### Calculated density and mean nearest-neighbour distance for crystals of three elements

Calculated density and mean nearest-neighbour distance for 18 crystals of three elements (PBEsol, GPAW). The column of mean atomic mass was worked out from the formulae, not calculated.

| crystal | structure | mean atomic mass (u) | density (g/cm³) | mean nearest-neighbour distance (Å) |
|---|---|---|---|---|
| VSi5C6 | P-4m2 | 21.95 | 3.5 | 1.8929 |
| Nb6GaSn | Pm-3 | 93.23 | 8.9 | 2.6121 |
| FePdPt2 | P4/mmm | 138.11 | 16.1 | 2.7220 |
| ScAgO2 | R-3m | 46.21 | 5.7 | 2.0653 |
| Zn2SeS | Pmc2_1 | 60.45 | 4.8 | 2.3502 |
| LiNbO3 | P4mm | 29.57 | 4.0 | 1.9187 |
| Cu3SeO2 | P-6m2 | 50.27 | 6.2 | 1.9357 |
| Cu2GeS3 | Cm | 49.32 | 4.5 | 2.2448 |
| LaIrSi3 | I4mm | 83.08 | 7.7 | 2.5275 |
| BeAlB | half-Heusler | 15.60 | 2.6 | 2.1444 |
| Si3Sb4O12 | I-43d | 40.17 | 4.7 | 1.7276 |
| YAuS2 | R-3m | 87.50 | 5.6 | 2.3923 |
| CaScGa8 | C2/m | 64.28 | 5.6 | 2.6141 |
| In2SnTe4 | I-4m2 | 122.68 | 6.6 | 2.9390 |
| KNbS3 | Amm2 | 45.64 | 3.3 | 2.4745 |
| InCuTe2 | R-3m | 108.39 | 7.6 | 2.8148 |
| Ag6TeSe5 | P3m1 | 97.47 | 6.5 | 2.5352 |
| Nb2W2Mo | Cm | 129.89 | 13.3 | 2.7370 |

Range of mean nearest-neighbour distance: from 1.7276 Å for Si3Sb4O12 up to 2.9390 Å for In2SnTe4. There is a general tendency here for a larger mean nearest-neighbour distance to go with a higher mean atomic mass. Compare BeAlB with Si3Sb4O12: BeAlB has the larger mean nearest-neighbour distance (2.1444 Å against 1.7276 Å) but the lower mean atomic mass (15.60 u against 40.17 u).